Point defects in crystals that contain sulfur compared by density of states near the Fermi level, change in volume per atom and distance to the site's neighbours

Listed below are density of states near the Fermi level, change in volume per atom and distance to the site's neighbours of 7 point defects in crystals that contain sulfur. Every value was calculated with PBE using Quantum ESPRESSO.

```
crystal  crystal structure                                            defect  DOS within 0.4 eV of the Fermi level (states/eV per atom)  change in volume (%)  mean distance to neighbours (Å)
Ni3S4                Fd-3m                                          16.7% Ga                                                       0.63                 4.136                           2.4092
Co3S4                Fd-3m                                          12.5% Se                                                       0.63                 1.925                           2.3584
ScS                   R-3m   6.25% Ti, +3% biaxial strain in the (111) plane                                                       0.62                -0.542                           2.6001
VTl2CS               P-6m2                                          12.5% Pb                                                       0.56                 0.684                           2.7530
Co9S8                Fm-3m                         I-doped, cell of 34 atoms                                                       0.50                 3.765                           2.3570
Hf2S              P6_3/mmc  25% Zr, −0.8% biaxial strain in the (0001) plane                                                       0.47                 0.516                           2.6410
Nb3S2O2                 Pm                                           12.5% P                                                       0.41                 0.882                           2.4486
```

Ni3S4 with 16.7% Ga shows the largest change in volume per atom here (4.136 %), ScS with 6.25% Ti the smallest (-0.542 %). A tendency is clear: where the distance to the site's neighbours is larger, the change in volume per atom is mostly smaller. Compare VTl2CS with 12.5% Pb with ScS with 6.25% Ti: VTl2CS with 12.5% Pb has the larger distance to the site's neighbours, 2.7530 Å against 2.6001 Å, and still its change in volume per atom (0.684 %) is larger than that of ScS with 6.25% Ti (-0.542 %).